Calculations with PBEsol in VASP give the heat capacity at 300 K and density of states near the Fermi level of the 15 crystals that contain zirconium shown in the table.

| crystal | isobaric heat capacity at 300 K (J/(K·mol of atoms)) | DOS within 0.2 eV of the Fermi level (states/eV per atom) |
|---|---|---|
| ZrInNi2 (Heusler) | 24.9 | 0.801 |
| ZrTa2C3 (I4/mmm) | 18.9 | 0.298 |
| ZrNi2Sn (Heusler) | 25.1 | 0.574 |
| ZrAlCu2 (Heusler) | 24.0 | 0.311 |
| Zr4CN3 (Pm-3m) | 19.7 | 0.290 |
| Zr2CN (R-3m) | 19.5 | 0.251 |
| ZrHfC2 (P4/mmm) | 18.9 | 0.142 |
| ZrCdAg2 (Heusler) | 25.1 | 0.377 |
| Zr3Sn (Pm-3n) | 25.3 | 1.384 |
| ZrInAu2 (Heusler) | 25.3 | 0.345 |
| ZrMoC2 (P-6m2) | 18.3 | 0.200 |
| Zr3NbC4 (Pm-3m) | 19.1 | 0.231 |
| Zr4C3N (Pm-3m) | 19.3 | 0.198 |
| ZrB (rock salt) | 20.8 | 0.578 |
| ZrZnIr2 (Heusler) | 24.2 | 0.120 |

In general, the higher the density of states near the Fermi level, the higher the heat capacity at 300 K, although the trend is not strict. Compare ZrTa2C3 and ZrZnIr2: the density of states near the Fermi level is 0.298 states/eV per atom for ZrTa2C3 and 0.120 states/eV per atom for ZrZnIr2, so ZrTa2C3 has the higher density of states near the Fermi level. Its heat capacity at 300 K, however, is lower: 18.9 J/(K·mol of atoms) against 24.2 J/(K·mol of atoms). Another counterexample follows from the values for ZrInNi2 and ZrInAu2. The density of states near the Fermi level is 0.801 states/eV per atom for ZrInNi2 and 0.345 states/eV per atom for ZrInAu2, and the heat capacity at 300 K is 24.9 J/(K·mol of atoms) for ZrInNi2 and 25.3 J/(K·mol of atoms) for ZrInAu2, so ZrInNi2 has the higher density of states near the Fermi level but its heat capacity at 300 K is lower. Of the crystals in the table, 7 contain carbon. Their mean heat capacity at 300 K is 19.1 J/(K·mol of atoms), against 24.3 J/(K·mol of atoms) for the others.